## Results for crystals that contain oxygen: calculated band gaps

Calculations with LDA in GPAW 26.7.0 provided the band gaps of 15 crystals that contain oxygen, which are presented in the following table. The calculations were performed on structures that had been relaxed with r2SCAN beforehand. It should be added that the mean atomic mass follows from the formula alone and is not an outcome of the calculations.

\begin{tabular}{lrrr}
\hline
crystal & structure & mean atomic mass (u) & band gap (eV) \\
\hline
AlCuO2 & P6\_3/mmc & 31 & 1.985 \\
CaZrO3 & I4/mcm & 36 & 3.668 \\
Ba2ZrSnO6 & P4/mmm & 58 & 2.196 \\
Sr2MoO4 & I4/mmm & 48 & 0.000 \\
BaSrTaSnO6 & P4mm & 62 & 0.000 \\
RuO2 & rutile & 44 & 0.000 \\
Ta2NbTl3B2O12 & Amm2 & 64 & 1.954 \\
LaAlO3 & cubic perovskite & 43 & 3.428 \\
SnBiO4 & I-4m2 & 65 & 0.000 \\
Li2ZrSO6 & R3 & 23 & 2.897 \\
BaWO4 & I4\_1/a & 64 & 4.449 \\
Zr3HfO8 & Amm2 & 48 & 4.034 \\
BaSrO2 & P-6m2 & 64 & 2.589 \\
HfO2 & Pca2\_1 & 70 & 4.239 \\
KLaSn2O6 & P4/mmm & 51 & 1.411 \\
\hline
\end{tabular}

Taken across the table, band gap and mean atomic mass vary without any evident pattern between them. With LDA, calculated band gaps tend to fall below the measured values.